## Calculated band gap, lattice parameter c and maximum zone-centre phonon frequency without LO shift across crystals of space group R-3m that contain sulfur

For 8 crystals of space group R-3m that contain sulfur, the band gap, lattice parameter c and maximum zone-centre phonon frequency without LO shift listed here were calculated with LDA, using GPAW.

```
crystal,band gap (eV),c (Å),"max. phonon at Γ, no LO shift (cm⁻¹)"
PbSnS2,0.000,19.96,232
BaSnS2,1.150,20.87,236
CsBiS2,1.165,23.66,254
NaYS2,2.009,19.38,278
NaInS2,1.700,19.53,292
NaScS2,1.420,19.31,345
NaTiS2,0.000,19.80,402
LiAlS2,2.392,17.75,474
```

In general, a larger lattice parameter c goes with a smaller band gap, though not in every case. One exception is CsBiS2: its lattice parameter c is larger than that of NaTiS2 (23.66 Å against 19.80 Å), yet its band gap, 1.165 eV, is larger than that of NaTiS2, 0.000 eV.